### Point defects in crystals that contain oxygen with their computed change in volume per atom, substitution energy, maximum atomic spin moment and distance to the site's neighbours

We calculated the change in volume per atom, substitution energy, maximum atomic spin moment and distance to the site's neighbours for 11 point defects in crystals that contain oxygen using PBEsol in the unnamed code, and the results are gathered in the table.

| crystal | crystal structure | defect | change in volume (%) | substitution energy (eV) | max. spin moment of an atom (μB) | mean distance to neighbours (Å) |
|---|---|---|---|---|---|---|
| BiFeO3 | R3c | Ag-doped, cell of 30 atoms | -3.3 | 2.8 | 3.465 | 2.4946 |
| LaSc2RuO6 | R3 | Al-doped, cell of 40 atoms | -0.9 | -6.0 | 0.582 | 1.9695 |
| Ti2FeCuO6 | R3 | Ga-doped, cell of 40 atoms | -0.3 | 4.4 | 3.618 | 2.0122 |
| MgCo3O4 | P2/m | Ni-doped, cell of 32 atoms | 0.1 | 0.1 | 2.347 | 2.0645 |
| MgAl2O4 | Cmcm | Ni-doped, cell of 70 atoms | 0.1 | 5.9 | 0.741 | 1.9614 |
| TiO2 | I4_1/amd | Rh-doped, cell of 30 atoms | 0.3 | 8.3 | 0.517 | 1.9633 |
| NbInO4 | P2/c | Cd-doped, cell of 24 atoms | 1.3 | 3.1 | 0.130 | 2.2429 |
| BaWO4 | I4_1/a | P-doped, cell of 24 atoms | 4.4 | 6.1 | 0.372 | 2.2706 |
| BaTiO3 | R3m | Ge-doped, cell of 35 atoms | 5.8 | 9.4 | 0.578 | 2.4114 |
| Y2TaNbO8 | C2 | Br-doped, cell of 24 atoms | 6.0 | 5.5 | 0.270 | 2.6029 |
| MgWO4 | P2/c | P-doped, cell of 24 atoms | 11.0 | 6.9 | 0.310 | 1.7442 |

- The substitution energy spans a range from -6.0 eV for Al-doped LaSc2RuO6 up to 9.4 eV for Ge-doped BaTiO3, which mark the lowest and highest values in the set.
- The change in volume per atom mostly follows the substitution energy. Crystals whose substitution energy is higher generally show a larger change in volume per atom.
- Compare Rh-doped TiO2 with Br-doped Y2TaNbO8. The substitution energy is 8.3 eV for Rh-doped TiO2 and 5.5 eV for Br-doped Y2TaNbO8, so Rh-doped TiO2 has the higher substitution energy. Even so, its change in volume per atom is smaller: 0.3 % against 6.0 %.

These are neutral defects. Any atom added or removed is taken from or given to the pure element.